**Work function and mean nearest-neighbour distance across a set of films with (010) faces**

This table covers 8 films with (010) faces. For each crystal it gives work function and mean nearest-neighbour distance. The values come from PBE calculations run in Quantum ESPRESSO 7.5.

| crystal | crystal structure | film | work function (eV) | mean nearest-neighbour distance (Å) |
|---|---|---|---|---|
| TaNb2C3(010) | Immm | 4.5 Å | 3.3 | 2.145 |
| TaNbCN(010) | Cm | 9.0 Å | 4.2 | 2.148 |
| Ta2NbC3(010) | Immm | 6.7 Å | 3.5 | 2.164 |
| Ta5NbC6(010) | C2/m | 9.5 Å | 4.0 | 2.172 |
| MoP2(010) | Cmc2_1 | 16.8 Å | 4.8 | 2.280 |
| AlNi2As(010) | Pmc2_1 | 11.4 Å | 4.7 | 2.356 |
| TiSi2(010) | Fddd | 4.1 Å | 4.4 | 2.483 |
| HfVSi4(010) | Amm2 | 5.4 Å | 4.6 | 2.497 |

For HfVSi4(010), the mean nearest-neighbour distance is 2.497 Å. No other crystal in the table reaches this value. At the other end, TaNb2C3(010) has the smallest mean nearest-neighbour distance, 2.145 Å. In this table, a larger work function tends to go with a larger mean nearest-neighbour distance. The tendency has exceptions. The tendency does not hold for every pair. For MoP2(010), the work function is larger than for TiSi2(010) (4.8 eV and 4.4 eV), but the mean nearest-neighbour distance is smaller (2.280 Å and 2.483 Å).